**Crystals of space group R3m: elastic constant C13 and elastic constant C12**

The numbers in this table are calculated, not measured: elastic constant C13 and elastic constant C12 for 10 crystals of space group R3m, from MACE-MPA-0+D3(BJ) runs in MACE 0.3.16.

| crystal | C13 (GPa) | C12 (GPa) |
|---|---|---|
| CaZnO2 | 67 | 80.57 |
| Mg2PbI6 | 7 | 14.31 |
| BiAsTe2S | 9 | 17.14 |
| BiSbTeSe2 | 27 | 28.22 |
| ScBiTe2S | 24 | 20.14 |
| Y2AlInN4 | 102 | 137.68 |
| In3TlCdAs4Se | 38 | 43.42 |
| ZnSnTe2 | 13 | 26.19 |
| Al6GaP7 | 58 | 70.65 |
| CaMgPI | 26 | 32.43 |

The elastic constant C12 runs from 14.31 GPa for Mg2PbI6 up to 137.68 GPa for Y2AlInN4. Elastic constant C13 and elastic constant C12 tend to go up together here: where the elastic constant C13 is higher, the elastic constant C12 is mostly higher as well. BiSbTeSe2 and CaMgPI don't fit this. The elastic constant C13 of BiSbTeSe2 is higher (27 GPa vs. 26 GPa), but its elastic constant C12 of 28.22 GPa is lower than the 32.43 GPa of CaMgPI. Among the crystals, 4 contain tellurium. Their mean elastic constant C12 is 22.92 GPa, against 63.18 GPa for the remaining ones.